### The electron affinity, minimum direct gap and ionisation energy of films with (11-20) faces that contain sulfur

The table below lists the electron affinity, minimum direct gap and ionisation energy of 7 films with (11-20) faces that contain sulfur, all calculated at the LDA level with CP2K. The crystal structures had previously been relaxed with r2SCAN.

```
crystal,crystal structure,film,electron affinity (eV),minimum direct gap (eV),ionisation energy (eV)
ScTlS2(11-20),P6_3/mmc,5.6 Å,3.47,1.3,4.699
Pb5Se2S3(11-20),R-3m,4.2 Å,3.52,1.5,4.995
Ga4CdAs4S(11-20),R3m,4.0 Å,3.71,2.0,5.446
Cd2SeS(11-20),P3m1,4.2 Å,3.94,2.3,6.204
La2SO2(11-20),P-3m1,8.0 Å,2.00,2.5,4.332
ZnS(11-20),R3m,5.7 Å,3.66,2.6,6.205
MgCdS2(11-20),P3m1,4.1 Å,3.79,2.8,6.584
```

Taken as a whole, the table shows the ionisation energy increasing with the electron affinity, albeit not in every case. The tendency does not hold for Ga4CdAs4S(11-20) and ZnS(11-20). Although the electron affinity of Ga4CdAs4S(11-20) is larger (3.71 eV as against 3.66 eV), its ionisation energy of 5.446 eV is lower than the 6.205 eV of ZnS(11-20). A mean electron affinity of 3.81 eV is found for the 3 crystals that contain cadmium, and one of 3.16 eV for the remaining crystals. The electron affinity ranges from 2.00 eV for La2SO2(11-20) to 3.94 eV for Cd2SeS(11-20).